## Computed effective electron mass, band gap and formation energy for crystals that contain oxygen

Listed below are 15 crystals that contain oxygen together with their effective electron mass, band gap and formation energy, as calculated with PBE using CP2K.

```
crystal,electron mass (mₑ),band gap (eV),formation energy (eV/atom)
Mg3Zn4O7 (R3m),0.23,1.101,-1.85
SrCaSn2O6 (I-42m),0.27,1.652,-2.06
Mg4SiGeO8 (C2/m),0.34,2.994,-2.40
Ge2SnS5O (P1),0.43,1.360,-0.40
La2LuAlO6 (R3),0.55,4.053,-3.15
SiSn2CO8 (C2),0.57,2.389,-1.46
Sc4GeO8 (C2/m),0.72,3.167,-3.01
BaCaZr2O6 (Amm2),0.75,3.340,-3.23
Sr2PtSO6 (C2/m),0.81,1.801,-1.61
Hf2SiGeO8 (Cm),0.82,4.367,-2.69
Sr3Ti2SnO9 (P-3m1),1.18,2.481,-2.78
InFeBi2O6 (R3),2.11,1.058,-1.16
Sc2TiPbO6 (Pmn2_1),2.25,2.038,-2.81
TiSiO4 (P4_122),2.31,3.472,-2.80
Al5InWO12 (P1),2.96,2.950,-2.54
```

The formation energy and the band gap tend to move in opposite directions: where the formation energy is higher, the band gap is mostly smaller. One counterexample is Mg4SiGeO8, whose formation energy of -2.40 eV/atom is higher than that of Sc2TiPbO6 (-2.81 eV/atom). Its band gap of 2.994 eV is nevertheless larger than the 2.038 eV found for Sc2TiPbO6. Hf2SiGeO8 and Sc4GeO8 form a further exception: the higher formation energy belongs to Hf2SiGeO8 (-2.69 eV/atom compared with -3.01 eV/atom), yet its band gap is larger (4.367 eV compared with 3.167 eV). With 4.367 eV, the band gap of Hf2SiGeO8 is the largest in the table. That of InFeBi2O6, 1.058 eV, is the smallest. Of the crystals in the table, 4 contain silicon. Their mean band gap is 3.305 eV, against 2.273 eV for the others. Although the formation energy of Sc2TiPbO6 (-2.81 eV/atom) is close to that of TiSiO4 (-2.80 eV/atom), their band gap differs clearly: 2.038 eV against 3.472 eV.

Measured band gaps are usually larger than those calculated with PBE.